### Debye temperature and lattice parameter b in crystals of space group Cmcm that contain oxygen, computed values

We ran SevenNet-l3i5 calculations in SevenNet 0.13.0 for 9 crystals of space group Cmcm that contain oxygen. The table shows the resulting Debye temperature and lattice parameter b.

```
crystal	elastic Debye temperature (K)	b (Å)
YBiSeO2	212.90	12.24
SrZnTeO	237.94	13.92
CaIrS2O	288.31	11.57
Hf2ZnO5	370.58	10.37
CaHf2O5	387.90	10.76
MgHf2O5	418.44	10.36
ZnGe2O5	501.27	9.86
MgGe2O5	589.11	9.77
ZnSi2O5	645.20	10.17
```

Compare the Debye temperature and lattice parameter b columns. Mostly, where the Debye temperature is higher, the lattice parameter b is smaller. Compare SrZnTeO (Debye temperature 237.94 K, lattice parameter b 13.92 Å) with YBiSeO2 (Debye temperature 212.90 K, lattice parameter b 12.24 Å). SrZnTeO has the higher Debye temperature, yet the larger lattice parameter b. These calculations do not show whether all of these crystals can be made. Some exist only on paper.